## Calculated volume per atom and formation energy of crystals that contain praseodymium

This table holds calculated values of the volume per atom and formation energy for 9 crystals that contain praseodymium, obtained with PBE in VASP.

```
crystal	structure	volume per atom (Å³)	formation energy (eV/atom)
Pr2Fe2Pt6P	Amm2	18.09	-0.77
PrCr2GaC	Cmcm	15.50	-0.07
PrYCo2Si2	P6_3/mmc	18.92	-0.58
PrCo10Pb3C	Fmm2	14.71	0.17
Pr3Co9Si2Pb3	P-62m	16.63	-0.06
Pr4Mn2As5	P-3m1	25.02	-1.11
PrCd4Co	Pmma	22.20	-0.11
Pr2Mn2In9Ru	Cmcm	22.82	-0.16
Pr7Co4Pb13	P4/m	26.91	-0.28
```

In most cases, a crystal with a higher formation energy has a smaller volume per atom. Pr2Mn2In9Ru and Pr2Fe2Pt6P go against this tendency: Pr2Mn2In9Ru has the higher formation energy (-0.16 eV/atom against -0.77 eV/atom), yet its volume per atom is larger (22.82 Å³ against 18.09 Å³). Of the crystals in the table, 3 contain lead. Their mean formation energy is -0.06 eV/atom, that of the others -0.47 eV/atom.

Not every crystal here is known to exist outside of calculations, and this kind of calculation cannot settle whether it can be made.